### Degree of spin polarisation near the Fermi level, net spin moment per atom and density of states near the Fermi level of crystals that contain manganese

Below are 18 crystals that contain manganese. Their degree of spin polarisation near the Fermi level, net spin moment per atom and density of states near the Fermi level come from calculations with PBE in GPAW 26.7.0. The crystal structures were relaxed with PBEsol before these calculations. The mean atomic mass is not a calculated result. It follows from the formula.

| crystal | structure | degree of spin polarisation (%) | net moment per atom (μB) | DOS within 0.2 eV of the Fermi level (states/eV per atom) | mean atomic mass (u) |
|---|---|---|---|---|---|
| MnFeB8 | P2/m | 11 | 0.05 | 0.186 | 20 |
| MnAlGe | P4/nmm | 40 | 0.60 | 0.504 | 52 |
| Nb2MnB2 | P4/mbm | 31 | 0.08 | 0.524 | 52 |
| MnFe5Co2Ni2 | P4/mmm | 45 | 1.88 | 1.188 | 57 |
| MnFe2Ni3 | P2/m | 22 | 1.43 | 0.958 | 57 |
| MnFeCo2Ni4 | Pmm2 | 2 | 1.28 | 1.035 | 58 |
| MnCoNi6 | P4/mmm | 60 | 1.09 | 1.141 | 58 |
| CsMn2P2 | I4/mmm | 64 | 0.70 | 0.648 | 61 |
| MnCu3 | Cmmm | 29 | 0.88 | 0.460 | 61 |
| MnReS4 | P2/m | 15 | 0.14 | 0.347 | 62 |
| MnCuAs | Pmm2 | 11 | 0.94 | 0.630 | 64 |
| MnAs | Pnma | 41 | 0.81 | 0.551 | 65 |
| MnCrTeS | P3m1 | 63 | 0.23 | 0.537 | 67 |
| MnRu2Si | Heusler | 96 | 0.75 | 0.577 | 71 |
| Mn2Cu2SbAs | P4mm | 2 | 0.03 | 0.357 | 72 |
| Mn2Sb | P4/nmm | 16 | 1.67 | 0.902 | 77 |
| Mn2FePd3 | Pmmm | 58 | 1.95 | 0.706 | 81 |
| MnPtP | half-Heusler | 99 | 1.33 | 0.331 | 94 |

The net spin moment per atom is largest for Mn2FePd3, at 1.95 μB. It is smallest for Mn2Cu2SbAs, at 0.03 μB. The density of states near the Fermi level and the net spin moment per atom tend to rise together. A crystal with a higher density of states near the Fermi level usually has a larger net spin moment per atom too. Compare CsMn2P2 with MnPtP. The density of states near the Fermi level is higher for CsMn2P2 (0.648 states/eV per atom) than for MnPtP (0.331 states/eV per atom). But the net spin moment per atom of CsMn2P2 (0.70 μB) is smaller than that of MnPtP (1.33 μB).